Distance to the site's neighbours and change in volume per atom across point defects in crystals that contain silicon

Tabulated are calculated distance to the site's neighbours and change in volume per atom (PBE, CP2K 2026.2) for 9 point defects in crystals that contain silicon.

```
crystal	crystal structure	defect	mean distance to neighbours (Å)	change in volume (%)
SiGeN2O	P2_1	25% S	2.34	16.97
Si2GeC	Pmn2_1	12.5% P	2.30	4.17
Ni7Si4	P-6m2	25% Ga	2.51	2.84
Si3Ge2	R-3m	Bi-doped, cell of 30 atoms	2.70	2.39
SiSn	Pmma	25% Ga	2.56	1.63
Si5Ge3Sn2	R3m	16.7% As	2.63	0.56
Si5Ge3	P-43m	Ga-doped, cell of 32 atoms	2.45	0.53
Ta5Si3	I4/mcm	5% Nb	2.57	0.08
Si5SnC6	P3m1	16.7% N	1.90	-0.71
```

The change in volume per atom is largest for SiGeN2O with 25% S, at 16.97 %, and smallest for Si5SnC6 with 16.7% N, at -0.71 %. Here the distance to the site's neighbours does not follow the change in volume per atom in any evident way.